# Table of gap between filled and empty levels and maximum atomic spin moment for aluminium vacancies

The gap between filled and empty levels and maximum atomic spin moment in this table belong to 19 aluminium vacancies and result from calculations with r2SCAN in VASP 6.6.1. The crystal structures were relaxed with PBE before these calculations.

```
crystal	crystal structure	defect	gap between filled and empty levels (eV)	max. spin moment of an atom (μB)
Be2Al3GaO8	Pm	Al vacancy (site 1 of 3), cell of 41 atoms	0.000	0.838
Al2GaP3	Cm	Al vacancy (site 4 of 4), cell of 23 atoms	0.422	0.255
Al3GaB2N6	Cm	Al vacancy (site 2 of 3), cell of 35 atoms	0.298	0.571
AlGa2N3	P3m1	Al vacancy (site 1 of 2), cell of 35 atoms	0.265	0.506
CrAl3O6	R3	Al vacancy (site 3 of 3), cell of 39 atoms	0.337	2.851
Al3GaO6	Cm	Al vacancy (site 2 of 3), cell of 29 atoms	0.000	0.529
ScAlO3	R3c	Al vacancy, cell of 39 atoms	0.247	0.464
Zn2Al3InO8	Cm	Al vacancy (site 1 of 3), cell of 27 atoms	0.000	0.550
Al5BN6	R3	Al vacancy (site 2 of 3), cell of 47 atoms	0.909	0.536
ScAlSb2	R3m	Al vacancy, cell of 27 atoms	0.181	0.268
YAlInN3	P3m1	Al vacancy, cell of 23 atoms	0.000	0.426
Al5GaN6	R3	Al vacancy (site 3 of 3), cell of 47 atoms	0.883	0.473
AlIn2N3	Cmc2_1	Al vacancy, cell of 23 atoms	0.247	0.541
Al4SbAs3	R3m	Al vacancy (site 3 of 4), cell of 31 atoms	0.000	0.233
AlF3	ReO3 type	Al vacancy, cell of 31 atoms	0.152	0.402
ScAlN2	P-4m2	Al vacancy, cell of 31 atoms	0.526	0.433
Al3InO6	R3	Al vacancy (site 2 of 3), cell of 39 atoms	0.000	0.377
Al2O3	R-3c	Al vacancy, cell of 39 atoms	0.000	0.449
InAlN2	R3m	Al vacancy, cell of 27 atoms	0.441	0.480
```

If you sort by gap between filled and empty levels, the maximum atomic spin moments come out with no clear pattern. The maximum atomic spin moment is largest for the Al vacancy in CrAl3O6, at 2.851 μB, and smallest for the Al vacancy in Al4SbAs3, at 0.233 μB.